Computed elastic constant C11 and Poisson's ratio across crystals of two elements

This brief covers 13 crystals of two elements. Their elastic constant C11 and Poisson's ratio were calculated with LDA, run in SIESTA.

| crystal | C11 (GPa) | Poisson's ratio |
|---|---|---|
| SnS (WC type) | 57.65 | 0.36 |
| Mg3Sn (Cu3Au type) | 95.25 | 0.26 |
| NaGe2 (CdI2 type) | 101.52 | 0.29 |
| BaF2 (fluorite) | 107.89 | 0.33 |
| SnSe2 (CdI2 type) | 108.85 | 0.29 |
| AuSn (NiAs type) | 120.47 | 0.39 |
| SnTe (rock salt) | 147.99 | 0.24 |
| Si7Ge (I-42m) | 150.16 | 0.23 |
| Ni3Sn (Cu3Au type) | 303.66 | 0.30 |
| NiPt3 (Cu3Au type) | 390.10 | 0.34 |
| FeNi (P4/mmm) | 436.71 | 0.29 |
| AlMo3 (Pm-3n) | 475.45 | 0.27 |
| NiRu (P4/mmm) | 478.51 | 0.31 |

In this table the elastic constant C11 and the Poisson's ratio show no clear relation. The highest elastic constant C11 belongs to NiRu and the lowest elastic constant C11 to SnS.